What follows are the calculated gap between filled and empty levels and maximum atomic spin moment of 8 point defects in crystals that contain potassium. The method was r2SCAN+D3(BJ), and the program was the unnamed code. These calculations start from structures relaxed with r2SCAN.

| crystal | crystal structure | defect | gap between filled and empty levels (eV) | max. spin moment of an atom (μB) |
|---|---|---|---|---|
| K2WO4 | C2/m | W vacancy, cell of 27 atoms | 2.392 | 1.43 |
| K2GeAs2 | Ibam | Ge vacancy, cell of 29 atoms | 0.000 | 0.34 |
| KBe2BO3F2 | R32 | N-doped, cell of 36 atoms | 2.426 | 0.42 |
| KZnF3 | cubic perovskite | F interstitial, cell of 36 atoms | 0.000 | 0.08 |
| KNbO3 | P4mm | K vacancy, cell of 29 atoms | 0.000 | 0.11 |
| K2MgZnF6 | Fm-3m | 14.3% Tl | 0.547 | 0.20 |
| KClO3 | R3m | Cl vacancy, cell of 44 atoms | 1.818 | 0.30 |
| K6Si2O7 | P2_1/c | K vacancy (site 1 of 3), cell of 29 atoms | 0.000 | 0.09 |

The gap between filled and empty levels barely separates the W vacancy in K2WO4 (2.392 eV) from N-doped KBe2BO3F2 (2.426 eV). The maximum atomic spin moment does, at 1.43 μB and 0.42 μB. Look down the table, and a pattern appears. A larger gap between filled and empty levels generally goes with a larger maximum atomic spin moment. Compare K2MgZnF6 with 14.3% Tl with the Ge vacancy in K2GeAs2. The gap between filled and empty levels is 0.547 eV for K2MgZnF6 with 14.3% Tl and 0.000 eV for the Ge vacancy in K2GeAs2. The maximum atomic spin moment is 0.20 μB for K2MgZnF6 with 14.3% Tl and 0.34 μB for the Ge vacancy in K2GeAs2. So K2MgZnF6 with 14.3% Tl has the larger gap between filled and empty levels but the smaller maximum atomic spin moment. On average, the gap between filled and empty levels is 1.327 eV for the 5 crystals that contain oxygen. For the rest, it is 0.182 eV.